Crystals of space group Pmm2 that contain arsenic: effective hole mass, lattice parameter a and effective electron mass

This table lists effective hole mass, lattice parameter a and effective electron mass for 7 crystals of space group Pmm2 that contain arsenic. All values were calculated with r2SCAN in the unnamed plane-wave code.

```
crystal	hole mass (mₑ)	a (Å)	electron mass (mₑ)
Al3BAsP3	0.3	3.7109	0.386
Al2Ga4AsP5	0.3	3.8867	0.381
Al2SbAs	0.2	4.1952	0.235
Al2In4AsP5	0.2	4.0877	0.133
GaInAsP	0.1	4.0622	0.062
AlTlAsP	0.1	4.1064	0.055
In3As2P	0.1	4.2732	0.027
```

Crystals with a larger lattice parameter a mostly have a smaller effective electron mass. Al2SbAs and GaInAsP run against this tendency. The lattice parameter a of Al2SbAs is larger, at 4.1952 Å against 4.0622 Å. Yet its effective electron mass is larger, at 0.235 mₑ against 0.062 mₑ. The mean lattice parameter a is 4.1410 Å for the 3 crystals that contain indium. For the remaining crystals it is 3.9748 Å. The lattice parameter a ranges from 3.7109 Å for Al3BAsP3 to 4.2732 Å for In3As2P.